**A look at minimum direct gaps in crystals that contain antimony**

For 11 crystals that contain antimony, the minimum direct gaps listed here come from calculations with optB88-vdW, carried out in VASP 6.6.1. All values refer to crystal structures that were relaxed beforehand with r2SCAN. Unlike the other columns, the mean atomic mass needs no calculation of this kind, since it comes straight from the formula.

```
crystal      structure  mean atomic mass (u)  minimum direct gap (eV)
K2LiSbCl6        Fm-3m                  42.0                    3.417
K2NaSbCl6        Fm-3m                  43.6                    3.292
K2AgSbCl6        Fm-3m                  52.1                    2.386
NbIn2SbO8           Cm                  47.7                    2.111
K2CuSbCl6        Fm-3m                  47.6                    1.768
K2AuSbCl6        Fm-3m                  61.0                    1.454
CuAgSb2S4       Pmn2_1                  67.9                    0.822
CuAgSb2Se4      Pmn2_1                  91.4                    0.600
Sn2Sb2Te3S2         Cm                 103.1                    0.374
Al2GaIn2Sb5         Cm                  96.2                    0.201
CuAgSb2O4       Pmn2_1                  59.9                    0.194
```

Of all the crystals listed, K2LiSbCl6 has the largest minimum direct gap, namely 3.417 eV, and CuAgSb2O4 the smallest, namely 0.194 eV. There is a general trend linking the two properties. Crystals whose minimum direct gap is larger mostly have a mean atomic mass that is lower. Not every crystal follows suit. Although CuAgSb2Se4 exceeds CuAgSb2O4 in minimum direct gap, with 0.600 eV against 0.194 eV, its mean atomic mass of 91.4 u is higher than that of CuAgSb2O4, which is 59.9 u. Among the 5 entries that contain potassium, the mean minimum direct gap is 2.463 eV, while for the others it is 0.717 eV.